## Computed Fermi velocity and density for crystals of two elements

For 8 crystals of two elements, the table gives the Fermi velocity and density as r2SCAN+SOC calculations in VASP 6.6.1 yield them.

```
crystal,structure,mean Fermi velocity (×10⁵ m/s),density (g/cm³)
NbSe,NiAs type,4.90,7.9
InRh,CsCl type,4.12,10.9
MgHf,R-3m,3.84,7.7
AlRh,CsCl type,5.85,8.2
AlIr,CsCl type,4.88,13.5
Li3Au,Fm-3m,7.57,6.0
Li3Pt,Fm-3m,6.69,6.5
Pd3Pt,Cu3Au type,2.58,14.2
```

Crystals with a higher Fermi velocity tend to have a lower density. AlRh and MgHf run against this trend: AlRh has the higher Fermi velocity (5.85 ×10⁵ m/s against 3.84 ×10⁵ m/s), yet its density is higher, 8.2 g/cm³ against 7.7 g/cm³. The density ranges from 6.0 g/cm³ for Li3Au to 14.2 g/cm³ for Pd3Pt. The Fermi velocity hardly separates NbSe from AlIr, at 4.90 ×10⁵ m/s and 4.88 ×10⁵ m/s, while the density does, at 7.9 g/cm³ and 13.5 g/cm³.